**Calculated mean nearest-neighbour distance and surface energy of films that contain hafnium**

Calculated values of the mean nearest-neighbour distance and surface energy are presented for 10 films that contain hafnium. The calculations were carried out with UPET at the PET-OMAD-S level.

| crystal | crystal structure | film | mean nearest-neighbour distance (Å) | surface energy (J/m²) |
|---|---|---|---|---|
| HfTiO4(100) | C2/m | 10.0 Å | 1.9631 | 1.25 |
| MgHfIn2O6(11-20) | P-3m1 | 7.0 Å | 2.0307 | 0.86 |
| HfTiMo2C4(010) | C2/m | 6.2 Å | 2.0493 | 3.09 |
| Hf3C2N(001) | Immm | 4.9 Å | 2.2223 | 4.22 |
| HfSnS4(110) | Imma | 7.8 Å | 2.4745 | 0.46 |
| Hf2CN(10-10) | R-3m | 3.7 Å | 2.0711 | 3.04 |
| HfTi2(11-20) | P-6m2 | 11.6 Å | 2.7327 | 1.83 |
| HfTi3N4(010) | C2/m | 4.6 Å | 2.0434 | 3.08 |
| HfTiTaN3(11-20) | P3m1 | 6.1 Å | 2.0578 | 2.64 |
| ScHf3(0001) | P6_3/mmc | 10.1 Å | 2.9759 | 1.54 |

For the crystals listed, knowledge of the surface energy gives little indication of the mean nearest-neighbour distance. The largest mean nearest-neighbour distance in the table belongs to ScHf3(0001) (2.9759 Å), and the smallest to HfTiO4(100) (1.9631 Å).